Maximum shift of a host atom and defect formation energy for a set of silicon interstitials in crystals that contain germanium

Using GPAW at the PBEsol level, we obtained the maximum shift of a host atom and defect formation energy of 15 silicon interstitials in crystals that contain germanium, as listed below.

| crystal | crystal structure | defect | max. shift of a host atom (Å) | defect formation energy (eV) |
|---|---|---|---|---|
| Si2Ge | P-3m1 | Si interstitial, cell of 25 atoms | 2.4 | 3.034 |
| Si3Ge4Sn | P-43m | Si interstitial, cell of 33 atoms | 0.2 | 3.261 |
| Si5GeSn2 | P-42m | Si interstitial, cell of 33 atoms | 0.1 | 2.889 |
| Si5Ge2SnC4 | Cm | Si interstitial, cell of 25 atoms | 1.1 | 3.162 |
| Si9Ge | Cm | Si interstitial, cell of 31 atoms | 0.2 | 3.277 |
| SiGe2Sn | P-4m2 | Si interstitial, cell of 33 atoms | 0.2 | 2.798 |
| Si3Ge5 | Pmm2 | Si interstitial, cell of 33 atoms | 0.1 | 3.409 |
| SiGe4 | Imma | Si interstitial, cell of 31 atoms | 1.5 | 2.998 |
| Si15Ge | Amm2 | Si interstitial, cell of 33 atoms | 0.2 | 3.178 |
| Si2Ge3 | R-3m | Si interstitial, cell of 31 atoms | 1.6 | 2.969 |
| Si5Ge7 | Pm | Si interstitial, cell of 25 atoms | 1.1 | 3.254 |
| SiGe7 | Cmm2 | Si interstitial, −1% biaxial strain in the (110) plane, cell of 33 atoms | 2.4 | 3.606 |
| Si3Ge2C | P3m1 | Si interstitial, cell of 25 atoms | 1.5 | 0.458 |
| Si3Ge | Pmn2_1 | Si interstitial, +1.5% biaxial strain in the (001) plane, cell of 33 atoms | 0.2 | 3.197 |
| SiGe | Cm | Si interstitial, cell of 37 atoms | 0.2 | 3.239 |

The defect formation energy ranges from 0.458 eV for the Si interstitial in Si3Ge2C to 3.606 eV for the Si interstitial in SiGe7. Comparing the defect formation energy with the maximum shift of a host atom across the table reveals no clear trend. All defects considered are neutral. Their energies are given for atoms exchanged with the pure elements.